This screening covered 10 crystals of space group P-6 that contain nitrogen. Their volume per atom, lattice parameter c and density were computed with LDA in SIESTA and are collected in the table. The mean atomic mass column needs no calculation, since it is fixed by the formula of each crystal.

\begin{tabular}{lrrrr}
\hline
crystal & volume per atom (Å³) & c (Å) & density (g/cm³) & mean atomic mass (u) \\
\hline
ZrTa2Nb2MoN6 & 11.23 & 5.7828 & 10.09 & 68 \\
Ta2Nb2RuMoN6 & 10.95 & 5.7702 & 10.47 & 69 \\
HfWN2 & 11.17 & 5.7564 & 14.51 & 98 \\
TaNbN2 & 11.05 & 5.7358 & 11.34 & 75 \\
TiTa2Nb2MoN6 & 10.78 & 5.6841 & 9.96 & 65 \\
Ta2Nb2VMoN6 & 10.65 & 5.6631 & 10.12 & 65 \\
TaVN2 & 10.01 & 5.5425 & 10.78 & 65 \\
Na3Ga2In3N6 & 14.13 & 4.5122 & 5.35 & 45 \\
Na3Sc3Ga2N6 & 12.74 & 4.4653 & 3.98 & 31 \\
Na3Al3Ga2N6 & 11.88 & 4.2004 & 3.73 & 27 \\
\hline
\end{tabular}

Of all the crystals in the table, HfWN2 has the highest density (14.51 g/cm³) and Na3Al3Ga2N6 has the lowest density (3.73 g/cm³). There is a general trend for the mean atomic mass and the density to rise together, although it does not hold for every crystal.

The rule does not hold for every pair. Although ZrTa2Nb2MoN6 has the higher mean atomic mass (68 u, compared with 65 u for TaVN2), its density of 10.09 g/cm³ is lower than the 10.78 g/cm³ of TaVN2. Although its atoms are heavier, ZrTa2Nb2MoN6 is the less dense of the two because they take up more room, 11.23 Å³ per atom against 10.01 Å³ for TaVN2. Among the crystals that contain sodium, 3 in number, the mean density is 4.35 g/cm³, against 11.04 g/cm³ among the others.